## Minimum direct gap, ionisation energy and electron affinity calculated for films that contain gallium

Here the minimum direct gap, ionisation energy and electron affinity of 14 films that contain gallium are shown. Each value was calculated in CP2K, with PBE+D3 as the method. Before these calculations, the crystal structures had been relaxed with PBE.

```
crystal             crystal structure    film  minimum direct gap (eV)  ionisation energy (eV)  electron affinity (eV)
GaInSbP(11-20)                    R3m   6.4 Å                     0.33                     4.9                     4.7
GaInBiI(10-10)                 P6_3mc  13.2 Å                     0.37                     4.8                     4.5
Ga5SbAs2P2(11-20)                 R3m   6.1 Å                     0.42                     5.1                     4.7
GaInAsN(11-20)                    R3m   7.4 Å                     0.46                     4.5                     4.3
CaGa2P2(11-20)               P6_3/mmc   3.9 Å                     0.69                     3.8                     3.2
GaInSb2(11-20)                    R3m   9.1 Å                     0.79                     4.6                     4.0
GaAs(10-10)                  wurtzite  10.6 Å                     0.84                     4.9                     4.1
GaInAs2(11-20)                    R3m   8.4 Å                     0.94                     5.0                     4.0
AlGaInN3(11-20)                  P3m1   9.9 Å                     1.00                     5.3                     4.4
GaIn4As3P2(100)                  Imm2   4.2 Å                     1.31                     5.2                     3.9
GaP(11-20)                   wurtzite   5.8 Å                     1.53                     5.7                     4.5
Al3Ga2As2P3(11-20)                R3m   7.9 Å                     1.55                     5.5                     4.3
Ga2In2AsP3(11-20)                 R3m   4.1 Å                     1.95                     5.6                     3.7
Ga2O3(0001)                      R-3c   6.8 Å                     2.91                     7.0                     4.2
```

It can be seen that ionisation energy and minimum direct gap mostly rise together: the crystals with a higher ionisation energy usually have a larger minimum direct gap. Not all crystals follow the trend, as GaInSbP(11-20) and CaGa2P2(11-20) show. The ionisation energy is higher for GaInSbP(11-20) (4.9 eV versus 3.8 eV), but the minimum direct gap of GaInSbP(11-20), 0.33 eV, is smaller than that of CaGa2P2(11-20), 0.69 eV.